The density of states near the Fermi level and outward shift of the neighbours of 11 point defects in crystals that contain niobium were obtained from GFN1-xTB calculations performed with tblite and are collected in the table.

| crystal | crystal structure | defect | DOS within 0.4 eV of the Fermi level (states/eV per atom) | mean outward shift of neighbours (Å) |
|---|---|---|---|---|
| NbWSe2S2 | – | Se-on-S antisite (next to 1 Nb and 2 W), sheet, cell of 36 atoms | 0.57 | 0.004 |
| NbW2S6 | – | S vacancy (next to 1 Nb and 2 W), sheet, cell of 26 atoms | 0.56 | −0.124 |
| NbWS4 | – | Nb vacancy, sheet, cell of 35 atoms | 0.56 | 0.049 |
| NbSi3C4 | P3m1 | C vacancy (site 1 of 4), cell of 31 atoms | 0.56 | −0.004 |
| NbW2Se3S3 | – | W vacancy (site 2 of 2), sheet, cell of 26 atoms | 0.54 | −0.118 |
| NbMoS4 | P-6m2 | Mo-on-Nb antisite, cell of 24 atoms | 0.39 | −0.003 |
| NbWMo2S8 | Cm | S vacancy (site 1 of 8), cell of 23 atoms | 0.37 | −0.076 |
| NbW2MoS8 | Pmm2 | S vacancy (site 4 of 4), cell of 23 atoms | 0.35 | −0.068 |
| NbMo3S8 | Pmm2 | S vacancy (site 3 of 4), cell of 23 atoms | 0.24 | −0.143 |
| NbW3SeS7 | Pm | S vacancy (site 7 of 7), cell of 23 atoms | 0.21 | −0.137 |
| NbW3S8 | Pmm2 | S vacancy (site 2 of 4), cell of 23 atoms | 0.19 | −0.135 |

A tendency is observed for the density of states near the Fermi level to be higher where the outward shift of the neighbours is larger. Not every pair fits. For the Mo-on-Nb antisite in NbMoS4 the outward shift of the neighbours is −0.003 Å and the density of states near the Fermi level is 0.39 states/eV per atom. For the S vacancy in NbW2S6 they are −0.124 Å and 0.56 states/eV per atom. The density of states near the Fermi level of the Mo-on-Nb antisite in NbMoS4 is lower, although its outward shift of the neighbours is larger.